A table of computed transverse speed of sound, minimum optical phonon frequency, maximum zone-centre phonon frequency without LO shift and effective hole mass for crystals that contain scandium

Computed values of the transverse speed of sound, minimum optical phonon frequency, maximum zone-centre phonon frequency without LO shift and effective hole mass are given for 9 crystals that contain scandium. We used PBE within GPAW.

```
crystal           transverse speed of sound (km/s)  min. optical phonon at Γ (cm⁻¹)  max. phonon at Γ, no LO shift (cm⁻¹)  hole mass (mₑ)
Rb2KScH6 (Fm-3m)                             2.355                          -103.08                               1396.16             1.6
YScGaN3 (P3m1)                               3.937                           100.65                                604.97             0.6
ScInN2 (R3m)                                 3.018                           107.97                                573.05             0.9
NaScTeS (R3m)                                2.577                           111.53                                286.40             0.3
ScGaInN3 (P3m1)                              4.025                           113.85                                607.39             0.7
ScInN2 (P3m1)                                3.073                           120.61                                551.23             0.4
ScAlGaN3 (P3m1)                              5.317                           142.59                                695.64             0.7
ScAlO3 (R-3)                                 5.009                           222.96                                678.02             2.1
ScN (P6_3/mmc)                               4.417                           235.15                                498.37             0.3
```

A higher minimum optical phonon frequency usually goes with a higher transverse speed of sound in this set. An exception appears for NaScTeS and YScGaN3. Their minimum optical phonon frequencies are 111.53 cm⁻¹ and 100.65 cm⁻¹, so the minimum optical phonon frequency of NaScTeS is higher. Their transverse speeds of sound are 2.577 km/s and 3.937 km/s, so the transverse speed of sound of NaScTeS is lower. The comparison of ScN with ScAlGaN3 gives another counterexample. For ScN, the minimum optical phonon frequency is 235.15 cm⁻¹, and for ScAlGaN3, it is 142.59 cm⁻¹. Despite the higher minimum optical phonon frequency, ScN has a transverse speed of sound of 4.417 km/s, which is lower than the 5.317 km/s of ScAlGaN3. Negative entries in the phonon table denote imaginary frequencies. An imaginary frequency indicates that the structure is not stable in this form.